For 11 crystals with the fluorite structure, the volume per atom and density were computed with r2SCAN in the unnamed code, and the results appear in the table. The mean atomic mass in the table was not a result of the calculations. It followed directly from the chemical formula.

\begin{tabular}{lrrr}
\hline
crystal & volume per atom (Å³) & mean atomic mass (u) & density (g/cm³) \\
\hline
SiO2 & 7.7 & 20.03 & 4.30 \\
TiO2 & 9.2 & 26.62 & 4.82 \\
ZrO2 & 11.0 & 41.07 & 6.21 \\
PbO2 & 12.5 & 79.73 & 10.56 \\
NiSi2 & 13.0 & 38.29 & 4.88 \\
CdF2 & 13.0 & 50.14 & 6.38 \\
CoRu2 & 14.4 & 87.02 & 10.04 \\
PbF2 & 17.3 & 81.73 & 7.84 \\
PtS2 & 17.6 & 86.40 & 8.17 \\
ZrS2 & 20.4 & 51.78 & 4.21 \\
ZrSb2 & 28.7 & 111.58 & 6.46 \\
\hline
\end{tabular}

Where the density was higher, the mean atomic mass was usually higher too. Not every pair followed this tendency. PbO2 had the higher density (10.56 g/cm³ against 6.46 g/cm³ for ZrSb2), yet its mean atomic mass was lower: 79.73 u against 111.58 u. Although the atoms of ZrSb2 were heavier, it was the less dense of the two. They occupied 28.7 Å³ each, compared with 12.5 Å³ in PbO2, and density is mean atomic mass over volume per atom. Among these crystals, PbO2 had the highest density, at 10.56 g/cm³, and ZrS2 the lowest, at 4.21 g/cm³.